For this part of the work we calculated the Fermi velocity and density of states near the Fermi level of 11 crystals of three elements, using PBE as implemented in CP2K, and the results are collected in the table below. The structures used here were relaxed beforehand with PBEsol. Unlike the other columns, the mean atomic mass was not calculated but taken from the formula of each crystal.

| crystal | mean Fermi velocity (×10⁵ m/s) | DOS within 0.2 eV of the Fermi level (states/eV per atom) | mean atomic mass (u) |
|---|---|---|---|
| ScNbNi2 (Pm) | 2.1 | 0.72 | 63.81 |
| CrMoN2 (P-6m2) | 2.6 | 0.61 | 43.99 |
| AlIr2W (Heusler) | 2.7 | 1.36 | 148.82 |
| TiCuRu2 (R3m) | 2.7 | 1.28 | 78.39 |
| TaVCo2 (P4/mmm) | 3.0 | 0.81 | 87.44 |
| ZnOsAs2 (R3m) | 3.5 | 0.78 | 101.36 |
| HfTaMo2 (P4/mmm) | 4.9 | 1.14 | 137.84 |
| HgPbSe2 (R-3m) | 5.2 | 0.21 | 141.43 |
| ZnAlW2 (P4/mmm) | 5.4 | 0.65 | 115.01 |
| TaNb2W (Heusler) | 6.4 | 1.00 | 137.65 |
| Lu2BiSb (R-3m) | 7.7 | 0.15 | 170.17 |

Looking across the table, the Fermi velocity and the mean atomic mass mostly move together, so that a higher Fermi velocity usually comes with a higher mean atomic mass. This tendency does not hold everywhere. ZnAlW2 has a higher Fermi velocity than AlIr2W (5.4 ×10⁵ m/s against 2.7 ×10⁵ m/s), yet its mean atomic mass of 115.01 u is lower than the 148.82 u of AlIr2W. A further exception appears in the comparison of TaNb2W with HgPbSe2, where the higher Fermi velocity belongs to TaNb2W (6.4 ×10⁵ m/s as opposed to 5.2 ×10⁵ m/s) even though the mean atomic mass of TaNb2W, 137.65 u, is lower than that of HgPbSe2, 141.43 u.